### Band gap and effective hole mass across crystals that contain nitrogen

We calculate the band gap and effective hole mass of 11 crystals that contain nitrogen with TASK, running VASP 6.6.1, and collect the results in this table. Before these calculations, we relax all crystal structures with HSE06. We derive the mean atomic mass from the chemical formula, not from the calculations.

| crystal | structure | mean atomic mass (u) | band gap (eV) | hole mass (mₑ) |
|---|---|---|---|---|
| Hf3Si3N8 | C2 | 52.3 | 2.83 | 2.894 |
| Si2N2O | Cmc2_1 | 20.0 | 7.41 | 2.088 |
| MgAlNO | Pmc2_1 | 20.3 | 4.73 | 1.513 |
| AlHgNO | Pmma | 64.4 | 3.40 | 1.183 |
| Si5SnN8 | Pm | 26.5 | 4.44 | 1.155 |
| ZnAlNO | Pmc2_1 | 30.6 | 3.35 | 0.996 |
| Si3N4 | P6_3/m | 20.0 | 6.02 | 0.963 |
| YScAlInN4 | P2/m | 41.5 | 2.36 | 0.824 |
| GaBN2 | R3m | 27.1 | 3.94 | 0.562 |
| YSc2InN4 | P2/m | 43.7 | 1.70 | 0.474 |
| InBN2 | R3m | 38.4 | 1.64 | 0.417 |

In most cases, a crystal whose band gap is larger has a lower mean atomic mass. Compare AlHgNO with InBN2: AlHgNO has a larger band gap (3.40 eV against 1.64 eV), and still its mean atomic mass is higher (64.4 u against 38.4 u).